Results for crystals that contain gallium: minimum direct gaps

The table below covers 18 crystals that contain gallium. Its columns give the minimum direct gaps. None of these values was measured. They come from HSE06 calculations in VASP. We did not relax the structures with the same method. That step was done with PBEsol. Unlike the other columns, the mean atomic mass depends only on the formula.

| crystal | mean atomic mass (u) | minimum direct gap (eV) |
|---|---|---|
| Na2Ga2Te3Se (Fmm2) | 80.9 | 1.3 |
| Ga3P2N (Imm2) | 47.5 | 1.2 |
| ScGaIn2N4 (Cm) | 50.0 | 2.1 |
| Sr2GaSbO6 (Fm-3m) | 46.3 | 2.8 |
| GaIn2AsP2 (I-4m2) | 72.7 | 1.3 |
| GaInO3 (R32) | 46.5 | 3.5 |
| GaBN2 (P3m1) | 27.1 | 4.8 |
| ScGaIn2O6 (R3) | 44.0 | 4.2 |
| Al2GaSb3 (P3m1) | 81.5 | 1.3 |
| GaAlN2 (Pmc2_1) | 31.2 | 4.4 |
| ScGaHgO4 (R3m) | 54.2 | 2.3 |
| YGa2InN4 (P2/m) | 49.9 | 1.3 |
| Al5GaN6 (P3m1) | 24.1 | 4.8 |
| GaIn2As2P (I-4m2) | 80.0 | 1.0 |
| Al3Ga3AsP5 (P3m1) | 43.3 | 2.1 |
| SrLi3GaTe4 (P-43m) | 76.5 | 1.7 |
| Al2Ga2Sb3As (P-4m2) | 79.2 | 1.3 |
| Al3Ga3In2N8 (Pm) | 39.5 | 2.3 |

ScGaIn2O6 (44.0 u) and Al3Ga3AsP5 (43.3 u) are nearly level in the mean atomic mass. In the minimum direct gap they are clearly apart, at 4.2 eV and 2.1 eV. Crystals with a higher mean atomic mass tend to have a smaller minimum direct gap.

Compare SrLi3GaTe4 with Ga3P2N. The mean atomic mass is 76.5 u for SrLi3GaTe4 and 47.5 u for Ga3P2N. By the tendency, you would expect the opposite of what we find: the minimum direct gap of SrLi3GaTe4 is larger, 1.7 eV against 1.2 eV. GaInO3 and Al3Ga3AsP5 are another exception. GaInO3 has the higher mean atomic mass (46.5 u against 43.3 u). Yet its minimum direct gap is larger: 3.5 eV against 2.1 eV. Among the crystals that contain phosphorus, 4 in all, the mean minimum direct gap is 1.4 eV. Among the others it is 2.7 eV.